Calculated elastic constant C44 and maximum zone-centre phonon frequency without LO shift are given for 16 crystals that contain strontium. The calculations were done with SevenNet-l3i5 in SevenNet 0.13.0. The mean atomic mass is not a result of the calculations. It follows from the formula.

\begin{tabular}{lrrrr}
\hline
crystal & structure & C44 (GPa) & mean atomic mass (u) & max. phonon at Γ, no LO shift (cm⁻¹) \\
\hline
SrHfP2 & R-3m & 53.5 & 82.01 & 304 \\
BaSrTi2S6 & P4/mmm & 25.3 & 51.30 & 418 \\
SrCaCu2O4 & P4/mmm & 37.8 & 39.85 & 527 \\
SrFeCO2 & P4/mmm & 57.8 & 37.49 & 410 \\
Sr2HfSnO6 & P4/m & 88.5 & 56.84 & 745 \\
BaSr2O3 & P-3m1 & 47.9 & 60.09 & 397 \\
SrCd & CsCl type & 15.8 & 100.02 & 73 \\
Sr3MgO & Pm-3m & 19.4 & 60.63 & 168 \\
Ba2SrTi3O9 & P-3m1 & 93.0 & 43.32 & 733 \\
BaSr2Hf3O9 & P4/mmm & 80.9 & 66.14 & 758 \\
SrRuSe3 & cubic perovskite & 7.3 & 85.12 & 176 \\
Sr2CaSn3O9 & P4/mmm & 70.6 & 47.70 & 751 \\
SrZrAl2O6 & P4/mmm & 122.6 & 32.88 & 873 \\
Ba2SrHf3O9 & P4/mmm & 84.3 & 69.45 & 748 \\
BaSrIr2O6 & P4/mmm & 56.3 & 70.54 & 574 \\
Ba2SrZr3O9 & P-3m1 & 94.2 & 52.00 & 792 \\
\hline
\end{tabular}

Of all entries, the elastic constant C44 of SrZrAl2O6 is highest (122.6 GPa). That of SrRuSe3 is lowest (7.3 GPa). The maximum zone-centre phonon frequency without LO shift and the elastic constant C44 tend to rise together. A higher maximum zone-centre phonon frequency without LO shift is mostly found with a higher elastic constant C44. Against this tendency, the elastic constant C44 of BaSrTi2S6 (25.3 GPa) is lower than that of SrHfP2 (53.5 GPa), although BaSrTi2S6 has a higher maximum zone-centre phonon frequency without LO shift (418 cm⁻¹ against 304 cm⁻¹). The crystals that contain oxygen number 12. A mean elastic constant C44 of 71.1 GPa is found for them, against 25.5 GPa for the rest.